# Table of volumes per atom for crystals of four elements

This page collects the volumes per atom of 17 crystals of four elements, as calculated with MACE-MPA-0+D3(BJ) in MACE 0.3.16. Unlike the other columns, the mean atomic mass comes straight from the formula rather than from the calculations.

```
crystal,structure,mean atomic mass (u),volume per atom (Å³)
Cs2Sn2I3Br3,Pmmm,112.4,43.27
GaIn3AsP3,R3m,72.8,25.18
Ta2InBiSe8,P2,109.8,24.72
AlGaAsP,P-4m2,50.7,21.44
Mo4Te2SeS5,Cm,73.2,19.97
WMoSeS3,Cm,75.8,18.48
TiZnCl2O2,Pmm2,36.0,17.30
BiAsN2F2,C2/c,58.3,16.41
Sr2TaBiO6,C2/m,66.1,14.97
Ba2ZrHfO6,Fm-3m,64.0,14.90
Sr3Nb2CdO9,P-3m1,47.0,14.29
Ca2InSbO6,P4/mmm,41.3,13.45
ZrTiZn2O6,C2/m,36.6,12.68
KLaTi2O6,P4/mmm,37.0,11.97
YSc3B4O12,R32,23.0,10.89
Li4Ta3NbO12,R3,42.8,10.61
LaYAl2O6,I-42m,37.8,10.57
```

Broadly speaking, crystals whose mean atomic mass is higher mostly have a larger volume per atom too. This does not hold for Li4Ta3NbO12 and TiZnCl2O2. The mean atomic mass of Li4Ta3NbO12 is higher (42.8 u against 36.0 u), but its volume per atom of 10.61 Å³ is smaller than the 17.30 Å³ of TiZnCl2O2. In this set, LaYAl2O6 has the smallest volume per atom, at 10.57 Å³, and Cs2Sn2I3Br3 the largest volume per atom, at 43.27 Å³.